## Table: density and lattice parameter a of crystals of space group Pm-3m that contain boron

The following 10 crystals of space group Pm-3m that contain boron were calculated with PBEsol in VASP. The table gives their density and lattice parameter a. The mean atomic mass is not a calculated result but follows directly from the formula.

| crystal | density (g/cm³) | a (Å) | mean atomic mass (u) |
|---|---|---|---|
| LuB6 | 6.0 | 4.059 | 34.26 |
| MgB6 | 2.2 | 4.097 | 12.74 |
| CaB6 | 2.5 | 4.130 | 14.99 |
| SrB6 | 3.5 | 4.176 | 21.78 |
| CeRh3B | 10.5 | 4.178 | 91.93 |
| BaB6 | 4.4 | 4.253 | 28.88 |
| YPd3B | 9.0 | 4.259 | 83.80 |
| Hf4BN3 | 13.5 | 4.556 | 95.85 |
| Ta3NbB4 | 11.8 | 4.566 | 84.87 |
| Zr4BN3 | 7.0 | 4.621 | 52.22 |

Zr4BN3 shows the largest lattice parameter a in the table (4.621 Å). The smallest lattice parameter a belongs to LuB6 (4.059 Å). Crystals with a higher density tend to have a larger lattice parameter a as well, though not without exception. One exception is LuB6 compared with CaB6. Its density of 6.0 g/cm³ exceeds the 2.5 g/cm³ of CaB6, while its lattice parameter a of 4.059 Å is smaller than the 4.130 Å of CaB6. The lattice parameter a increases monotonically along the group series MgB6 4.097 Å, CaB6 4.130 Å, SrB6 4.176 Å, BaB6 4.253 Å.